**Volume per atom, minimum optical phonon frequency and maximum zone-centre phonon frequency without LO shift for a set of crystals that contain titanium**

Here are 7 crystals that contain titanium with their volume per atom, minimum optical phonon frequency and maximum zone-centre phonon frequency without LO shift. None of these numbers were measured. They come from rigid-ion Morse calculations run in LAMMPS 22 Jul 2025.

| crystal | structure | volume per atom (Å³) | min. optical phonon at Γ (cm⁻¹) | max. phonon at Γ, no LO shift (cm⁻¹) |
|---|---|---|---|---|
| Sr2CaTi2O7 | I4mm | 12.7 | 93 | 708.9 |
| TiO2 | P6_222 | 19.2 | 26 | 951.3 |
| TiO2 | C222_1 | 23.3 | 21 | 983.7 |
| TiSiO4 | Fmmm | 20.8 | −49 | 1024.9 |
| Ca2TiSnO6 | I4/m | 11.9 | −124 | 889.0 |
| Zr3Ti2O10 | I4/mmm | 10.6 | −131 | 895.0 |
| CaTiAl2O6 | R32 | 10.0 | −219 | 878.6 |

TiO2 (C222_1) has the largest volume per atom in the table, at 23.3 Å³. CaTiAl2O6 has the smallest, at 10.0 Å³. The volume per atom and the maximum zone-centre phonon frequency without LO shift tend to rise together. Where the volume per atom is larger, the maximum zone-centre phonon frequency without LO shift is usually higher too. Sr2CaTi2O7 and Zr3Ti2O10 go against the trend. The volume per atom is 12.7 Å³ for Sr2CaTi2O7 and 10.6 Å³ for Zr3Ti2O10. But the maximum zone-centre phonon frequency without LO shift is 708.9 cm⁻¹ for Sr2CaTi2O7 and 895.0 cm⁻¹ for Zr3Ti2O10, so it is lower for Sr2CaTi2O7. On average, the volume per atom is 11.5 Å³ for the 3 crystals that contain calcium, and 18.5 Å³ for the others.

The table lists phonon frequencies. Negative values are a common way to write imaginary frequencies. Where they appear, the structure is unstable in this form.